The table below lists 10 crystals of space group Pmmm that contain silicon with their density of states near the Fermi level, formation energy and mean nearest-neighbour distance. All values were calculated with WC in SIESTA.

| crystal | DOS within 0.2 eV of the Fermi level (states/eV per atom) | formation energy (eV/atom) | mean nearest-neighbour distance (Å) |
|---|---|---|---|
| ZrVPd2Si4 | 0.5 | -0.53 | 2.607 |
| TiTaSiGe | 0.5 | -0.38 | 2.586 |
| ZrTi2TaSi4 | 0.6 | -0.50 | 2.597 |
| ZrTi3Si4 | 0.6 | -0.59 | 2.632 |
| ZrHfTi2Si4 | 0.6 | -0.56 | 2.633 |
| Ti3TaSi2Ge2 | 0.6 | -0.46 | 2.599 |
| ZrTi2NbSi4 | 0.6 | -0.54 | 2.601 |
| ZrTi2MoSi4 | 0.5 | -0.47 | 2.581 |
| Ti3TaSi4 | 0.6 | -0.53 | 2.593 |
| HfTi3Si4 | 0.5 | -0.57 | 2.629 |

The largest mean nearest-neighbour distance in the table belongs to ZrHfTi2Si4 (2.633 Å). The smallest mean nearest-neighbour distance belongs to ZrTi2MoSi4 (2.581 Å). If you compare pairs of crystals, the one with the larger mean nearest-neighbour distance mostly has the lower formation energy. The tendency does not hold for Ti3TaSi2Ge2 and Ti3TaSi4. The mean nearest-neighbour distance of Ti3TaSi2Ge2 is 2.599 Å and that of Ti3TaSi4 is 2.593 Å, but the formation energy of Ti3TaSi2Ge2 (-0.46 eV/atom) is higher than that of Ti3TaSi4 (-0.53 eV/atom).

Keep in mind that not every crystal listed here has necessarily been made. Some are known only from calculations, and these calculations cannot show whether they can be made.